The table below lists the refractive index and band gap of 11 crystals of two elements, calculated with PBE in Quantum ESPRESSO. The crystal structures were relaxed beforehand with PBEsol.

| crystal | structure | long-wavelength refractive index | band gap (eV) |
|---|---|---|---|
| BeF2 | P3_121 | 1.3 | 8.52 |
| YF3 | ReO3 type | 1.4 | 7.31 |
| BeF2 | fluorite | 1.6 | 6.49 |
| ScF3 | ReO3 type | 1.5 | 6.31 |
| CO2 | P3_121 | 1.9 | 6.27 |
| PbF2 | fluorite | 1.8 | 4.43 |
| AlN | wurtzite | 2.1 | 4.17 |
| SiC | wurtzite | 2.6 | 2.29 |
| GaN | wurtzite | 2.4 | 1.96 |
| BeTe | zinc blende | 2.7 | 1.91 |
| TiO2 | P4_2/mnm | 2.8 | 1.89 |

There is a general tendency for the refractive index to be lower when the band gap is larger. The tendency does not hold for BeF2 (fluorite) and ScF3: BeF2 (fluorite) has the larger band gap of the two, 6.49 eV against 6.31 eV, but its refractive index, 1.6, is higher than that of ScF3, 1.5. Separating the 5 crystals that contain fluorine from the rest gives mean refractive index values of 1.5 and 2.4 respectively. Of the crystals listed, TiO2 has the highest refractive index, at 2.8, and BeF2 (P3_121) has the lowest, at 1.3.

Calculations with PBE generally underestimate band gaps compared with measurement.